# Electron affinity, ionisation energy and band gap for a set of films that contain germanium

The following table gives calculated values for 15 films that contain germanium: the electron affinity, ionisation energy and band gap, obtained with PBEsol in GPAW.

\begin{tabular}{lrrrrr}
\hline
crystal & crystal structure & film & electron affinity (eV) & ionisation energy (eV) & band gap (eV) \\
\hline
SiGeO4(010) & P2\_1/c & 8.7 Å & 5.580 & 8.479 & 2.90 \\
GeO2(110) & I-42d & 9.0 Å & 5.992 & 8.136 & 2.14 \\
MgGeO3(100) & – & 11 Å, O at the surface & 4.582 & 6.625 & 2.04 \\
SiGe(100) & Ama2 & 3.9 Å, H-capped & 2.952 & 4.980 & 2.03 \\
GeSn(100) & Pmna & 4.3 Å, H-capped & 3.460 & 4.925 & 1.47 \\
SiGe5(100) & Imm2 & 8.0 Å, H-capped & 3.371 & 4.465 & 1.09 \\
Si5Ge(100) & I-4m2 & 7.8 Å, H-capped & 3.577 & 4.660 & 1.08 \\
SiGe2Sn(10-10) & P6\_3mc & 7.1 Å, H-capped & 3.806 & 4.493 & 0.69 \\
Ge2SnSe3(11-20) & P3m1 & 8.0 Å & 4.112 & 4.771 & 0.66 \\
GeSn3C2(11-20) & P3m1 & 3.8 Å & 4.196 & 4.822 & 0.63 \\
SiGe3(100) & C2/m & 19.5 Å, H-capped & 3.846 & 4.399 & 0.55 \\
GeSn2C(11-20) & R3m & 3.9 Å & 4.085 & 4.600 & 0.51 \\
Ge2TeSe(11-20) & R3m & 6.1 Å & 4.329 & 4.782 & 0.45 \\
Sr2Ca2SiGe(100) & Pmn2\_1 & 9.8 Å & 2.668 & 2.903 & 0.23 \\
Si2Ge2Br(010) & – & 13 Å, H-capped, Br at the surface & 4.958 & 5.176 & 0.22 \\
\hline
\end{tabular}

The ionisation energy mostly follows the electron affinity: crystals with a larger electron affinity generally show a higher ionisation energy. Compare GeSn2C(11-20) with SiGe(100): the electron affinity is larger for GeSn2C(11-20) (4.085 eV) than for SiGe(100) (2.952 eV), while the ionisation energy of GeSn2C(11-20) (4.600 eV) is lower than that of SiGe(100) (4.980 eV). This is an exception to the tendency. With 5.992 eV, the electron affinity of GeO2(110) is the largest in the table. The electron affinity of Sr2Ca2SiGe(100), 2.668 eV, is the smallest. If we take only the 3 crystals that contain oxygen, the mean electron affinity is 5.385 eV. The crystals outside this group give a mean of 3.780 eV.